Calculations with CHGNet 0.3.0 in the chgnet package have given us the density and mean nearest-neighbour distance of 15 crystals of space group Cm, which are set out in the table below. We list the mean atomic mass only for reference, since it follows from the chemical formula and not from the calculations.

```
crystal      density (g/cm³)  mean nearest-neighbour distance (Å)  mean atomic mass (u)
Ta5SbAs3                11.8                               2.6308                 139.0
Cd5HgTe3Se3              5.8                               2.7408                 115.2
W3MoSi5Ge3               9.6                               2.5850                  83.8
Ga3InSbAs3               5.2                               2.5461                  83.8
ZnCd3Se2S2               4.9                               2.5045                  78.1
Ta3BiN4O4                8.2                               1.9740                  72.7
GaIn3P4                  4.6                               2.4742                  67.3
GaAlAs2                  4.3                               2.4816                  61.6
La2TaAsO8                6.9                               1.9872                  55.1
ZnCdO2                   6.0                               2.0705                  52.4
SiGe                     3.8                               2.4066                  50.4
MgCdCo4O6                5.0                               2.0087                  39.0
Mg2CdO3                  4.2                               2.0322                  34.8
SiGeN2O                  3.7                               1.7215                  28.9
Al5InN6                  4.0                               1.9201                  27.8
```

Looking across the table, the density and the mean atomic mass mostly move together, so that a higher density usually comes with a higher mean atomic mass. The comparison between La2TaAsO8 and ZnCd3Se2S2 runs the other way. Although the density of La2TaAsO8 is higher, at 6.9 g/cm³ against 4.9 g/cm³, its mean atomic mass is lower, at 55.1 u against 78.1 u. The lower density of ZnCd3Se2S2 compared with La2TaAsO8 comes despite its heavier atoms. The explanation lies in the volume per atom, which is 26.286 Å³ for ZnCd3Se2S2 and 13.243 Å³ for La2TaAsO8, and because density is mass over volume per atom, the extra room outweighs the extra mass. The highest density in the table belongs to Ta5SbAs3 (11.8 g/cm³), and the lowest to SiGeN2O (3.7 g/cm³).